# Oxygen vacancies: maximum shift of a host atom and defect formation energy

We calculated the maximum shift of a host atom and defect formation energy of 9 oxygen vacancies with SevenNet-0+D3(BJ), using SevenNet. The results are given in the table.

```
crystal    crystal structure                                     defect  max. shift of a host atom (Å)  defect formation energy (eV)
MgSn3O4               P2_1/m  O vacancy (site 1 of 4), cell of 31 atoms                           0.25                           3.6
ZnSnO3                   R32  O vacancy (site 1 of 2), cell of 39 atoms                           0.25                           3.8
Si3SnO8                   C2  O vacancy (site 3 of 4), cell of 23 atoms                           0.54                           4.1
Mg2Zn5O7                 R3m  O vacancy (site 6 of 7), cell of 41 atoms                           0.19                           5.0
BaSrTi2O6                R3m  O vacancy (6-fold site), cell of 29 atoms                           0.25                           5.1
K2TaNbO6                Pmm2  O vacancy (site 1 of 5), cell of 29 atoms                           0.17                           5.4
KTaO3       cubic perovskite                O vacancy, cell of 34 atoms                           0.19                           5.7
Mg3AlGaO6                R3m  O vacancy (site 3 of 6), cell of 43 atoms                           0.10                           6.1
Si3GeO8                 Cmmm  O vacancy (site 3 of 3), cell of 23 atoms                           0.18                           7.1
```

There is a tendency for the maximum shift of a host atom to decrease as the defect formation energy increases. An exception is the O vacancy in Si3SnO8. Its defect formation energy is higher than that of the O vacancy in MgSn3O4 (4.1 eV against 3.6 eV), but its maximum shift of a host atom is larger: 0.54 Å against 0.25 Å. The mean defect formation energy is 3.8 eV over the 3 crystals that contain tin and 5.7 eV over the remaining ones. At 7.1 eV, the defect formation energy of the O vacancy in Si3GeO8 is the highest in the set. The defect formation energy of the O vacancy in MgSn3O4 is the lowest, at 3.6 eV. The defects carry no charge. Their energies refer to atoms exchanged with the pure elements.